Calculated elastic constant C12, Young's modulus, density and elastic constant C11 of crystals with the bcc structure

Using VASP 6.6.1 with optB86b-vdW, the elastic constant C12, Young's modulus, density and elastic constant C11 were calculated for each of 6 crystals with the bcc structure, and the table records the results.

| crystal | C12 (GPa) | Young's modulus (GPa) | density (g/cm³) | C11 (GPa) |
|---|---|---|---|---|
| Na | 7.2 | 7 | 1.046 | 8.52 |
| Nb | 140.9 | 83 | 8.558 | 257.90 |
| Mn | 281.7 | 173 | 8.593 | 322.37 |
| Mo | 169.6 | 316 | 10.239 | 476.70 |
| Ta | 167.8 | 186 | 16.754 | 280.35 |
| W | 211.4 | 392 | 19.297 | 543.76 |

Crystals with a higher Young's modulus mostly had a higher density as well, though the tendency was not strict. Comparing Mo with Ta gave a counterexample. The Young's modulus of Mo, 316 GPa, was higher than that of Ta, 186 GPa, whereas its density, 10.239 g/cm³, was lower than the 16.754 g/cm³ found for Ta. Reading down the column, we found the highest density for W (19.297 g/cm³) and the lowest density for Na (1.046 g/cm³).